Table of band gap and lattice parameter c for crystals of space group R3c that contain oxygen

The table below lists the band gap and lattice parameter c of 12 crystals of space group R3c that contain oxygen. All values were calculated with HSE06 in the unnamed plane-wave code.

```json
[
  {"crystal": "YInO3", "band gap (eV)": 4.3, "c (Å)": 14.791},
  {"crystal": "InBiO3", "band gap (eV)": 4.4, "c (Å)": 14.760},
  {"crystal": "CdSnO3", "band gap (eV)": 2.5, "c (Å)": 14.059},
  {"crystal": "ZnSnO3", "band gap (eV)": 3.2, "c (Å)": 14.027},
  {"crystal": "LiNbO3", "band gap (eV)": 5.1, "c (Å)": 13.845},
  {"crystal": "TiZnO3", "band gap (eV)": 4.6, "c (Å)": 13.729},
  {"crystal": "MgTiO3", "band gap (eV)": 5.2, "c (Å)": 13.699},
  {"crystal": "ScCrO3", "band gap (eV)": 4.6, "c (Å)": 13.693},
  {"crystal": "NaTaO3", "band gap (eV)": 4.3, "c (Å)": 13.625},
  {"crystal": "CrBiO3", "band gap (eV)": 3.5, "c (Å)": 13.620},
  {"crystal": "GdGaO3", "band gap (eV)": 5.6, "c (Å)": 13.183},
  {"crystal": "ZnGeO3", "band gap (eV)": 3.7, "c (Å)": 13.055}
]
```

The band gap does not follow the lattice parameter c in any obvious way here. The band gap is largest for GdGaO3 (5.6 eV) and smallest for CdSnO3 (2.5 eV).